Computed change in volume per atom, maximum gap near the Fermi level and distance to the site's neighbours for a set of gallium-doped crystals that contain oxygen

The following table contains the calculated change in volume per atom, maximum gap near the Fermi level and distance to the site's neighbours for 12 gallium-doped crystals that contain oxygen. All values were obtained with r2SCAN in the unnamed plane-wave code.

```
crystal,crystal structure,defect,change in volume (%),max. gap near the Fermi level (eV),mean distance to neighbours (Å)
AlBiO3,R3c,"Ga-doped, cell of 40 atoms",1.11,3.44,1.9819
Mg3Zn2O5,Immm,"Ga-doped, cell of 50 atoms",1.14,3.22,2.0497
BaIn2O4,P2_1/m,"Ga-doped, cell of 28 atoms",-1.99,2.77,2.0759
ScZn3AlO6,R3m,"Ga-doped, cell of 44 atoms",0.58,2.45,1.8873
SrTiO3,cubic perovskite,"Ga-doped, cell of 40 atoms",0.01,2.31,1.9775
Zn3AlInO6,R3m,"Ga-doped, cell of 44 atoms",0.59,1.80,1.8874
MgZn4O5,I4/mmm,"Ga-doped, cell of 50 atoms",0.95,1.79,2.0334
Mg3Zn2CdO6,P31m,"Ga-doped, cell of 36 atoms",0.52,1.78,1.8662
Mg2ZnCdO4,Cm,"Ga-doped, cell of 32 atoms",-1.05,1.73,2.0623
In2CdO4,spinel,"Ga-doped, cell of 56 atoms",-1.23,1.56,2.0315
InAgO2,R-3m,"Ga-doped, cell of 28 atoms",-2.92,0.75,2.0196
SiSn6O8,F-43m,"Ga-doped, cell of 30 atoms",-2.00,0.64,1.8760
```

The maximum gap near the Fermi level was largest for Ga-doped AlBiO3 (3.44 eV) and smallest for Ga-doped SiSn6O8 (0.64 eV). A tendency was seen for the change in volume per atom to be larger in crystals with a larger maximum gap near the Fermi level. For Ga-doped BaIn2O4 and Ga-doped MgZn4O5, the relation was reversed: Ga-doped BaIn2O4 had the larger maximum gap near the Fermi level (2.77 eV, compared with 1.79 eV), yet its change in volume per atom (−1.99 %) was smaller than that of Ga-doped MgZn4O5 (0.95 %).